Calculated gap between filled and empty levels and change in volume per atom of nitrogen-doped crystals that contain oxygen

For each of 10 nitrogen-doped crystals that contain oxygen, the gap between filled and empty levels and change in volume per atom were calculated with PBE using VASP 6.6.1 and are given in the table below.

| crystal | crystal structure | defect | gap between filled and empty levels (eV) | change in volume (%) |
|---|---|---|---|---|
| Mg3Zn2CdO6 | P3m1 | N-doped, cell of 36 atoms | 0.00 | -0.3 |
| MgZn5O6 | P3m1 | N-doped, cell of 36 atoms | 0.00 | -0.1 |
| LaYNb2O8 | C2 | N-doped, cell of 24 atoms | 0.71 | -0.1 |
| ZnSnO3 | R32 | N-doped, cell of 40 atoms | 0.46 | 0.2 |
| K2Si2Pb2O7 | P-3 | N-doped, cell of 26 atoms | 0.00 | 0.6 |
| TeO3 | R-3c | N-doped, cell of 32 atoms | 0.90 | 0.6 |
| ZrO2 | P2_1/c | N-doped, cell of 24 atoms | 0.45 | 0.6 |
| Mg2GeO4 | P-3m1 | N-doped, cell of 28 atoms | 0.00 | 0.7 |
| ZrHfO4 | P-4m2 | N-doped, cell of 24 atoms | 0.33 | 0.7 |
| Ca4Al6O13 | I-43m | N-doped, cell of 46 atoms | 0.00 | 1.0 |

Sorting by change in volume per atom gives no clear ordering of the gap between filled and empty levels.